# Electron affinity and band gap of films with (010) faces

Calculated electron affinity and band gap of 13 films with (010) faces. Method PBEsol, program GPAW.

```
crystal	crystal structure	film	electron affinity (eV)	band gap (eV)
RbK2Cl3(010)	Immm	9.5 Å	1.23	4.9
Ga3SbAs2(010)	Imm2	18.5 Å	4.08	0.5
Ga4TeSe5(010)	–	12 Å, Te at the surface	4.06	1.1
Ca2HF3(010)	–	7 Å, H at the surface	1.05	4.7
ScInCu2O4(010)	C2/m	6.5 Å	3.72	0.9
TaAlO4(010)	Pbcn	16.9 Å	3.88	3.2
Al2Ga3As5(010)	Cm	6.0 Å	4.99	0.2
Li2LuBiS4(010)	C2/m	7.7 Å	3.09	2.3
Sb4AsPS4(010)	Cm	7.9 Å	4.92	0.3
LiAg2Br3(010)	Cmmm	8.4 Å	4.13	0.8
Al5As3P2(010)	Cm	7.9 Å	4.40	1.1
Mg2ZnHg2Te5(010)	Cm	6.8 Å	3.79	1.5
PtGeO3(010)	Cc	17.6 Å	5.43	0.4
```

- Of all entries, RbK2Cl3(010) has the largest band gap and Al2Ga3As5(010) the smallest band gap, with 4.9 eV and 0.2 eV.
- On the whole, the larger the band gap, the smaller the electron affinity.
- For TaAlO4(010) the band gap is larger than for ScInCu2O4(010) (3.2 eV, 0.9 eV), but the electron affinity is larger (3.88 eV, 3.72 eV).
- Mean band gap: 0.5 eV for the 4 crystals that contain arsenic, 2.2 eV for the rest.